Density of states near the Fermi level and substitution energy in point defects in crystals that contain niobium

The density of states near the Fermi level and substitution energy of 13 point defects in crystals that contain niobium follow. They were calculated with GPAW, using r2SCAN+D3(BJ).

```
crystal    crystal structure                      defect  DOS within 0.4 eV of the Fermi level (states/eV per atom)  substitution energy (eV)
NbSe2                  P-6m2  Cl-doped, cell of 36 atoms                                                       0.71                      -1.0
NbReW2S8                Pmm2  Ta-doped, cell of 24 atoms                                                       0.35                      -0.8
Nb2CS2                  R-3m  Cl-doped, cell of 35 atoms                                                       0.29                      -0.6
NbMoSe4                P-6m2   W-doped, cell of 24 atoms                                                       0.38                       0.4
NbTe2                   C2/m  Ta-doped, cell of 27 atoms                                                       0.39                       0.4
NbSn2S6                P-3m1   P-doped, cell of 36 atoms                                                       0.21                       1.5
NbWMo2Se8               Pmm2  As-doped, cell of 24 atoms                                                       0.28                       1.7
NbMoSe3S                P3m1   P-doped, cell of 36 atoms                                                       0.36                       2.0
TaNbW2Se8               Pmm2  Bi-doped, cell of 24 atoms                                                       0.28                       2.1
NbWSe2S2               P-6m2  Sb-doped, cell of 24 atoms                                                       0.38                       2.7
NbW2MoSe8               P3m1  In-doped, cell of 48 atoms                                                       0.34                       4.1
NbMoSe2S2               P3m1  Sb-doped, cell of 24 atoms                                                       0.45                       4.3
NbMo3S8                 Pmm2  Bi-doped, cell of 24 atoms                                                       0.35                       5.8
```

Of all entries, Cl-doped NbSe2 has the highest density of states near the Fermi level: 0.71 states/eV per atom. At the other end is P-doped NbSn2S6, with 0.21 states/eV per atom. The substitution energy does not predict the density of states near the Fermi level here. No clear tendency is visible. Defect energies here are for neutral defects. Atoms are exchanged with the pure elements.